## Results for crystals that contain selenium: density of states near the Fermi level, net spin moment per atom and degree of spin polarisation near the Fermi level

For 9 crystals that contain selenium, the density of states near the Fermi level, net spin moment per atom and degree of spin polarisation near the Fermi level were calculated with rev-vdW-DF2 in VASP. The results are given below. Geometries come from a prior relaxation with PBE+D3(BJ). Unlike the other columns, the mean atomic mass follows from the formula alone.

| crystal | structure | mean atomic mass (u) | DOS within 0.2 eV of the Fermi level (states/eV per atom) | net moment per atom (μB) | degree of spin polarisation (%) |
|---|---|---|---|---|---|
| Mn4Te3Se | P4mm | 85.2 | 0.738 | 0.74 | 50.00 |
| VSnSe4 | P-3m1 | 80.9 | 0.445 | 0.18 | 68.29 |
| Cr4Te3Se | P4mm | 83.7 | 0.802 | 0.16 | 46.40 |
| VMoSe4 | P-6m2 | 77.1 | 0.306 | 0.14 | 28.35 |
| VSn2Se6 | P-3m1 | 84.7 | 0.373 | 0.13 | 68.16 |
| VMoSeS3 | P3m1 | 53.7 | 0.293 | 0.13 | 24.33 |
| VReSeS3 | P3m1 | 68.7 | 0.822 | 0.13 | 6.27 |
| VSe2 | CdI2 type | 69.6 | 0.757 | 0.09 | 0.70 |
| TiReSe4 | P-6m2 | 91.7 | 0.738 | 0.02 | 4.65 |

- There is a positive tendency: where the net spin moment per atom is larger, the degree of spin polarisation near the Fermi level is usually higher.
- One exception is Cr4Te3Se compared with VSn2Se6. Its net spin moment per atom of 0.16 μB exceeds the 0.13 μB of VSn2Se6, while its degree of spin polarisation near the Fermi level of 46.40 % is lower than the 68.16 % of VSn2Se6.
- At 0.74 μB, the net spin moment per atom of Mn4Te3Se is the largest in the set. The net spin moment per atom of TiReSe4, 0.02 μB, is the smallest.